Below are 6 crystals with the antifluorite structure. Their density and lattice parameter a were calculated with PET-OMat-S. The program was UPET.

| crystal | density (g/cm³) | a (Å) |
|---|---|---|
| K2O | 2.29 | 6.49 |
| Rb2S | 2.80 | 7.84 |
| Rb2Se | 3.09 | 8.13 |
| Rb2Te | 3.11 | 8.60 |
| Li2Sn | 3.14 | 6.55 |
| Si2Sn | 4.05 | 6.59 |

No crystal in the table has a lattice parameter a above that of Rb2Te, which is 8.60 Å. No crystal has one below that of K2O, which is 6.49 Å. For these crystals, knowing the lattice parameter a does not help to guess the density. Group the crystals by whether they contain rubidium. There are 3 that do, with a mean lattice parameter a of 8.19 Å. The others have a mean lattice parameter a of 6.54 Å.